The table below lists the Young's modulus and lattice parameter a of 7 crystals of space group R-3, calculated with r2SCAN+D3(BJ) in the unnamed code.

| crystal | Young's modulus (GPa) | a (Å) |
|---|---|---|
| CdAsSe3 | 39.88 | 6.6101 |
| CdPSe3 | 41.04 | 6.5159 |
| NaTaO3 | 120.67 | 5.3209 |
| MgSnO3 | 221.39 | 5.2503 |
| MgTiO3 | 248.80 | 5.0381 |
| MgGeO3 | 279.10 | 4.9290 |
| Al2O3 | 353.62 | 4.7893 |

The crystal that comes first by lattice parameter a comes last by Young's modulus, and so on down the whole table.